### Computed change in volume per atom and distance to the site's neighbours of point defects in crystals that contain oxygen

We run PET-OMat-S calculations in UPET 0.3.1 on 10 point defects in crystals that contain oxygen and collect their change in volume per atom and distance to the site's neighbours in the table below.

| crystal | crystal structure | defect | change in volume (%) | mean distance to neighbours (Å) |
|---|---|---|---|---|
| AlGaO3 | C2/m | In-doped, cell of 30 atoms | 3.48 | 2.03 |
| AlBO3 | R-3c | Mn-doped, cell of 40 atoms | 1.92 | 2.05 |
| LiNbO3 | R3c | Bi-doped, cell of 40 atoms | 1.37 | 2.14 |
| Ba2MgReO6 | Fm-3m | 8.33% N | 0.66 | 2.02 |
| Ta3SbO10 | Pm | 10% N | 0.48 | 2.05 |
| K2MoO4 | C2/m | Ba-doped, cell of 28 atoms | 0.15 | 2.79 |
| Ti3NiO6 | R3 | 8.33% N | 0.00 | 1.98 |
| MgNi4O8 | R-3m | 3.12% N | -0.07 | 1.88 |
| MnHgO3 | cubic perovskite | 12.5% Ag | -0.09 | 2.78 |
| Rh2O3 | R-3c | 16.7% N | -0.60 | 2.00 |

If we plot distance to the site's neighbours against change in volume per atom for these crystals, we get no clear pattern. The distance to the site's neighbours runs from 1.88 Å for MgNi4O8 with 3.12% N up to 2.79 Å for Ba-doped K2MoO4.